### Comparison of heat capacity at 300 K, lattice parameter a and elastic constant C11 across crystals of the Cu3Au type

Listed below are the heat capacity at 300 K, lattice parameter a and elastic constant C11 of 8 crystals of the Cu3Au type. None of the values is taken from experiment: each was calculated with PET-OMAD-S, with UPET 0.3.1 used for the runs.

| crystal | isobaric heat capacity at 300 K (J/(K·mol of atoms)) | a (Å) | C11 (GPa) |
|---|---|---|---|
| SrBi3 | 26 | 4.982 | 63.77 |
| LaIn3 | 25 | 4.701 | 89.32 |
| Al3Cu | 23 | 3.889 | 138.40 |
| InCu3 | 25 | 3.793 | 141.32 |
| InPd3 | 25 | 3.970 | 183.42 |
| CuAu3 | 26 | 3.969 | 190.30 |
| Cu3Pd | 24 | 3.655 | 203.03 |
| NbIr3 | 24 | 3.884 | 493.63 |

As a rule, though not without exceptions, the lattice parameter a is smaller for those crystals whose elastic constant C11 is higher. Exceptions do occur. For InPd3, an elastic constant C11 of 183.42 GPa is found together with a lattice parameter a of 3.970 Å, and for Al3Cu, an elastic constant C11 of 138.40 GPa together with a lattice parameter a of 3.889 Å. Thus InPd3 has the higher elastic constant C11, but its lattice parameter a is larger.

Another case of this kind is found when CuAu3 is compared with InCu3. The higher elastic constant C11 belongs to CuAu3 (190.30 GPa versus 141.32 GPa), but a lattice parameter a of 3.969 Å is obtained for it, which is larger than the 3.793 Å of InCu3. The largest lattice parameter a in the table is found for SrBi3, at 4.982 Å, and the smallest lattice parameter a for Cu3Pd, at 3.655 Å. The table may be divided into the 4 crystals that contain copper and the others. The mean lattice parameter a is 3.826 Å in the first group and 4.384 Å in the second.